The following table gives the ionisation energy, surface energy, band gap and mean nearest-neighbour distance for 6 films that contain indium. These values come from PBE calculations carried out in VASP 6.6.1.

```
crystal	crystal structure	film	ionisation energy (eV)	surface energy (J/m²)	band gap (eV)	mean nearest-neighbour distance (Å)
In2S3(10-11)	R-3c	8.2 Å	6.72	0.06	1.43	2.57
GaInSbP(11-20)	P3m1	4.3 Å	5.23	0.19	1.43	2.46
AlGaInAs3(010)	Imm2	4.2 Å	5.21	0.45	1.34	2.47
Al2InSb3(11-20)	P3m1	4.5 Å	5.03	0.37	1.33	2.68
In5SbAsP3(11-20)	R3m	8.7 Å	4.97	0.42	0.94	2.61
InSb(110)	zinc blende	4.7 Å	4.80	0.29	1.03	2.83
```

Where the band gap is larger, the ionisation energy is usually higher too. Compared with In5SbAsP3(11-20), InSb(110) has a larger band gap (1.03 eV against 0.94 eV) but a lower ionisation energy (4.80 eV against 4.97 eV), contrary to the trend.